We start from a table of 7 crystals with the wurtzite structure. The columns give the band gap and lattice parameter c, which were obtained from revPBE calculations run in Quantum ESPRESSO.

| crystal | band gap (eV) | c (Å) |
|---|---|---|
| ZnSe | 1.2 | 6.70 |
| InSb | 0.0 | 7.78 |
| GaN | 1.7 | 5.27 |
| BN | 5.3 | 4.23 |
| AlN | 4.0 | 5.04 |
| SiC | 2.4 | 5.08 |
| InN | 0.0 | 5.81 |

The largest lattice parameter c in the table belongs to InSb (7.78 Å). The smallest belongs to BN (4.23 Å). Now compare lattice parameter c with band gap. On the whole, the crystals with a larger lattice parameter c are the ones whose band gap is smaller. Compare ZnSe and InN. ZnSe has the larger lattice parameter c, 6.70 Å against 5.81 Å. But its band gap, 1.2 eV, is larger than the 0.0 eV of InN. A simple case is BN 4.23 Å, AlN 5.04 Å, GaN 5.27 Å, InN 5.81 Å. Moving down the group, the lattice parameter c increases at every step. Among the crystals, 4 contain nitrogen. Their lattice parameter c averages 5.09 Å, and that of the other crystals averages 6.52 Å.